This table contains 6 single layers. Their effective electron mass and minimum direct gap were computed with PBE+D3 in VASP 6.6.1.

```json
[
  {"crystal": "Sb2Te3", "electron mass (mₑ)": 0.096, "minimum direct gap (eV)": 0.80},
  {"crystal": "Bi2Te3", "electron mass (mₑ)": 0.092, "minimum direct gap (eV)": 1.28},
  {"crystal": "SnSeS", "electron mass (mₑ)": 0.347, "minimum direct gap (eV)": 1.37},
  {"crystal": "In2SeS", "electron mass (mₑ)": 0.213, "minimum direct gap (eV)": 1.71},
  {"crystal": "Ga2SeS", "electron mass (mₑ)": 0.192, "minimum direct gap (eV)": 2.22},
  {"crystal": "CdF2", "electron mass (mₑ)": 0.554, "minimum direct gap (eV)": 3.83}
]
```

- Among the crystals listed, CdF2 has the largest minimum direct gap, at 3.83 eV, and Sb2Te3 the smallest, at 0.80 eV.
- A general tendency is observed for the effective electron mass and the minimum direct gap to rise together.
- The tendency is not followed by SnSeS and Ga2SeS. Although the effective electron mass of SnSeS is larger (0.347 mₑ against 0.192 mₑ), its minimum direct gap is smaller than that of Ga2SeS (1.37 eV against 2.22 eV).